Data brief on crystals that contain gallium: elastic constant C12, density and elastic constant C44

I ran SevenNet-0+D3(BJ) calculations in SevenNet on 15 crystals that contain gallium, and the table below collects their elastic constant C12, density and elastic constant C44.

| crystal | structure | C12 (GPa) | density (g/cm³) | C44 (GPa) |
|---|---|---|---|---|
| Ga2Tl2TeSe3 | P3m1 | 24 | 6.529 | 3.0 |
| GaInTe2 | P-6m2 | 23 | 5.628 | 3.7 |
| Ga2In2TeSe3 | P3m1 | 27 | 5.363 | 5.8 |
| Ga8Se5S3 | P3m1 | 29 | 4.608 | 6.3 |
| Ga3InS4 | P3m1 | 36 | 4.148 | 6.5 |
| Ga4TeSeS2 | R3m | 18 | 4.746 | 6.9 |
| Ga6In2Se5S3 | P3m1 | 30 | 4.759 | 7.0 |
| Ga4Te2SeS | P3m1 | 26 | 5.113 | 7.5 |
| GaIn3Se3S | P3m1 | 33 | 5.159 | 8.2 |
| Ga7InS8 | P3m1 | 38 | 4.066 | 8.2 |
| YAl2GaN4 | P-42m | 139 | 4.436 | 72.1 |
| Ga2CdO4 | spinel | 154 | 6.387 | 78.2 |
| MgGa4CdO8 | F-43m | 150 | 5.764 | 84.0 |
| MgZnGa4O8 | F-43m | 146 | 5.559 | 95.8 |
| ScAl2GaN4 | P-42m | 155 | 4.008 | 104.7 |

Of all entries, ScAl2GaN4 shows the highest elastic constant C12, 155 GPa. At the other end is Ga4TeSeS2, with 18 GPa. Crystals with a higher elastic constant C12 mostly have a higher elastic constant C44 as well, though not in every case.

I note an exception in Ga2In2TeSe3 and Ga4TeSeS2. The elastic constant C12 is 27 GPa for Ga2In2TeSe3 and 18 GPa for Ga4TeSeS2, and the elastic constant C44 is 5.8 GPa and 6.9 GPa, so the elastic constant C44 of Ga2In2TeSe3 is lower. The tendency also fails for Ga3InS4 and Ga4Te2SeS. I get 36 GPa and 26 GPa for the elastic constant C12, so Ga3InS4 has the higher elastic constant C12, but I get 6.5 GPa and 7.5 GPa for the elastic constant C44, so its elastic constant C44 is lower. For the 3 entries that contain oxygen, the mean elastic constant C12 comes to 150 GPa. For the others it is 48 GPa.